The table lists the formation energy and effective hole mass of 13 crystals of three elements. All values were calculated with PBEsol in VASP.

| crystal | structure | formation energy (eV/atom) | hole mass (mₑ) |
|---|---|---|---|
| LaOF | R-3m | -3.93 | 2.155 |
| HfGeO4 | Cmmm | -2.65 | 1.659 |
| LiVF3 | R3c | -2.61 | 4.469 |
| Na2TeO3 | P321 | -1.49 | 3.986 |
| Sc2AsN | Cm | -1.38 | 0.482 |
| Mg4TeS3 | P3m1 | -1.23 | 0.458 |
| CaZn3S4 | P3m1 | -1.01 | 0.634 |
| InAlN2 | R3m | -0.65 | 0.332 |
| Al4GaAs5 | Cm | -0.41 | 0.203 |
| AlInP2 | F-43m | -0.36 | 0.265 |
| MgGeP2 | Pna2_1 | -0.29 | 0.341 |
| Al2GaSb3 | Imm2 | -0.11 | 0.127 |
| Al5InSb6 | Pm | -0.10 | 0.163 |

Of all entries, Al5InSb6 has the highest formation energy: -0.10 eV/atom. At the other end is LaOF, with -3.93 eV/atom. As a rule, the effective hole mass is smaller where the formation energy is higher. The rule is not strict. Not every pair fits. For LiVF3 the formation energy is -2.61 eV/atom and the effective hole mass is 4.469 mₑ. For LaOF they are -3.93 eV/atom and 2.155 mₑ. The effective hole mass of LiVF3 is larger, although its formation energy is higher. Crystals that contain oxygen: 3 entries, mean formation energy -2.69 eV/atom. All others: mean formation energy -0.81 eV/atom. A close formation energy does not imply a close effective hole mass. For HfGeO4 the values are -2.65 eV/atom and 1.659 mₑ. For LiVF3 they are -2.61 eV/atom and 4.469 mₑ.